Below are 9 silver-doped crystals that contain selenium. For each one, the table gives distance to the site's neighbours and change in volume per atom. The values come from PBE calculations in GPAW 26.7.0.

```
crystal	crystal structure	defect	mean distance to neighbours (Å)	change in volume (%)
Mg3PbTe2Se2	R3m	Ag-doped, cell of 32 atoms	2.9214	0.03
GaInCu2Se4	I-4	Ag-doped, cell of 32 atoms	2.6185	1.59
GaCuSe2	I-42d	Ag-doped, cell of 32 atoms	2.6052	1.60
Ge3TeSeS	Cm	Ag-doped, −1.5% biaxial strain in the (11-20) plane, cell of 24 atoms	2.9134	-0.73
Ge2Sn4Te5Se	P3m1	Ag-doped, cell of 36 atoms	3.1194	-2.43
SnPb5Se6	P2/m	Ag-doped, cell of 24 atoms	2.9475	-3.16
ZnCdSeS	R3m	Ag-doped, cell of 28 atoms	2.6109	0.50
SnSe	rock salt	Ag-doped, cell of 32 atoms	2.9594	-1.02
Cu2ZnSnSe4	I-42m	Ag-doped, cell of 32 atoms	2.6176	1.57
```

Change in volume per atom and distance to the site's neighbours tend to move in opposite directions. Where the change in volume per atom is larger, the distance to the site's neighbours is usually smaller. Ag-doped GaInCu2Se4 and Ag-doped ZnCdSeS are one exception. The change in volume per atom of Ag-doped GaInCu2Se4 is larger (1.59 % against 0.50 %). But its distance to the site's neighbours is larger (2.6185 Å against 2.6109 Å). Group the crystals. 3 of them contain copper, with a mean distance to the site's neighbours of 2.6138 Å. The others give a mean of 2.9120 Å.